Point defects in crystals that contain silicon: defect formation energy, maximum shift of a host atom and outward shift of the neighbours

Below are defect formation energy, maximum shift of a host atom and outward shift of the neighbours of 14 point defects in crystals that contain silicon. We calculated them with Quantum ESPRESSO at the PBEsol level.

| crystal | crystal structure | defect | defect formation energy (eV) | max. shift of a host atom (Å) | mean outward shift of neighbours (Å) |
|---|---|---|---|---|---|
| CdSiAs2 | R3m | Si vacancy, cell of 27 atoms | -0.32 | 2.0 | -0.47 |
| TiSi5C6 | P3m1 | Si-on-C antisite (site 3 of 6), cell of 48 atoms | 0.77 | 1.9 | 0.24 |
| VSiC2 | P3m1 | Si vacancy (site 2 of 2), cell of 31 atoms | 5.92 | 0.5 | 0.25 |
| Si3Ge3N8 | P-6 | Si-on-N antisite (next to 3 Si), cell of 28 atoms | 7.32 | 0.4 | 0.41 |
| SiC | P6_3mc | Si vacancy (site 1 of 2), cell of 31 atoms | 7.31 | 0.3 | 0.25 |
| HfSi2 | Cmcm | Si vacancy (next to 6 Hf and 2 Si), cell of 29 atoms | 0.06 | 0.3 | -0.05 |
| SiGe2C | P-4m2 | C-on-Si antisite, cell of 32 atoms | 0.59 | 0.3 | -0.27 |
| Si3Ge3C2 | P3m1 | Si-on-C antisite (next to 3 Ge and 1 Si), cell of 32 atoms | -0.14 | 0.2 | 0.23 |
| SiGe5N8 | R-3m | N vacancy (next to 4 Ge), cell of 27 atoms | 2.79 | 0.2 | -0.03 |
| SrSi2 | R-3m | Sr vacancy, cell of 35 atoms | 1.41 | 0.1 | 0.01 |
| SiO2 | rutile | Si vacancy, cell of 23 atoms | 14.28 | 0.1 | 0.11 |
| CaSi2 | R-3m | Ca vacancy, cell of 47 atoms | 1.38 | 0.1 | 0.00 |
| Si2Ge | P-3m1 | Si-on-Ge antisite, +1% biaxial strain in the (0001) plane, cell of 24 atoms | 0.06 | 0.0 | -0.03 |
| V3Si | Pm-3n | Si vacancy, cell of 31 atoms | 5.28 | 0.0 | 0.03 |

- The outward shift of the neighbours ranges from -0.47 Å for the Si vacancy in CdSiAs2 to 0.41 Å for the Si-on-N antisite in Si3Ge3N8.
- Crystals with a larger outward shift of the neighbours mostly have a higher defect formation energy as well.
- Compare the Si-on-C antisite in Si3Ge3C2 (outward shift of the neighbours 0.23 Å, defect formation energy -0.14 eV) with the N vacancy in SiGe5N8 (outward shift of the neighbours -0.03 Å, defect formation energy 2.79 eV). Here the crystal with the larger outward shift of the neighbours has the lower defect formation energy.

We treat the defects as neutral. Defect energies refer to exchange of atoms with the pure elements.